Bulk modulus, lattice parameter a and elastic constant C33 calculated for crystals of space group P6_3/mmc that contain nitrogen

The table below lists the bulk modulus, lattice parameter a and elastic constant C33 of 10 crystals of space group P6_3/mmc that contain nitrogen. All values were calculated with PET-OMat-S in UPET.

```
crystal  bulk modulus (GPa)  a (Å)  C33 (GPa)
Zr2AlN                  127  3.259        218
Hf4VN3                  176  3.172        283
Nb2AlN                  183  3.022        302
Hf4AlN3                 189  3.199        312
Ti4CrN3                 209  2.979        416
YNbN2                   215  3.206        427
MgVN2                   217  2.880        489
RuWN2                   284  2.908        487
TaRuN2                  329  2.951        764
MoN                     356  2.858        738
```

Of all the crystals in the table, MoN had the highest bulk modulus (356 GPa), and Zr2AlN had the lowest bulk modulus (127 GPa). I found that a higher bulk modulus usually went together with a higher elastic constant C33. The trend was broken by RuWN2 and MgVN2: although the bulk modulus of RuWN2 (284 GPa) was higher than that of MgVN2 (217 GPa), its elastic constant C33 (487 GPa) was lower than that of MgVN2 (489 GPa). For the 3 crystals that contain aluminium, the mean bulk modulus came to 166 GPa, compared with 255 GPa for all the others.